The values below were calculated, not measured. They cover work function, mean nearest-neighbour distance and band gap for 14 films with (110) faces that contain cadmium and were obtained with PBE in VASP 6.6.1.

| crystal | crystal structure | film | work function (eV) | mean nearest-neighbour distance (Å) | band gap (eV) |
|---|---|---|---|---|---|
| SmCd(110) | CsCl type | 5.5 Å | 3.0 | 3.2799 | 0.000 |
| Li2MgCd(110) | Heusler | 4.7 Å | 3.2 | 2.9532 | 0.000 |
| CdO(110) | rock salt | 5.1 Å | 4.8 | 2.3342 | 0.000 |
| Li2Mg2Cd(110) | – | 9 Å, Cd at the surface | 4.0 | 2.9657 | 0.000 |
| Ti2Cd(110) | I4/mmm | 6.1 Å | 3.7 | 2.8117 | 0.000 |
| MgCd(110) | – | 8 Å, Cd at the surface | 3.8 | 2.9796 | 0.000 |
| Na3Y3InCd2Ag3(110) | – | 8 Å, Cd at the surface | 3.2 | 3.0900 | 0.000 |
| CdAg2(110) | Immm | 9.8 Å | 4.4 | 2.9543 | 0.000 |
| Mg3ScCd2(110) | – | 8 Å, Sc at the surface | 3.4 | 2.9995 | 0.000 |
| Mg4CdAg5(110) | P4/mmm | 4.8 Å | 3.8 | 2.8399 | 0.000 |
| Mn2CdO3(110) | – | 9 Å, Cd at the surface | 4.4 | 2.0959 | 0.000 |
| ZnCdO2(110) | P4/mmm | 4.6 Å | 4.8 | 2.1700 | 0.000 |
| CdTe(110) | rock salt | 8.6 Å | 4.8 | 2.8654 | 0.000 |
| Sc3Cd2Ag5(110) | – | 12 Å, Cd at the surface | 4.0 | 2.9167 | 0.000 |

- At the top of the range in mean nearest-neighbour distance stood SmCd(110) with 3.2799 Å, and at the bottom Mn2CdO3(110) with 2.0959 Å.
- In most pairs of crystals, the one with the larger mean nearest-neighbour distance had the smaller work function.
- CdAg2(110) and Ti2Cd(110) did not fit the tendency. CdAg2(110) had the larger mean nearest-neighbour distance, 2.9543 Å against 2.8117 Å, and still the larger work function, 4.4 eV against 3.7 eV.
- With a mean nearest-neighbour distance of 2.9532 Å, Li2MgCd(110) was close to CdAg2(110) at 2.9543 Å. In work function, however, the two stood apart, at 3.2 eV and 4.4 eV.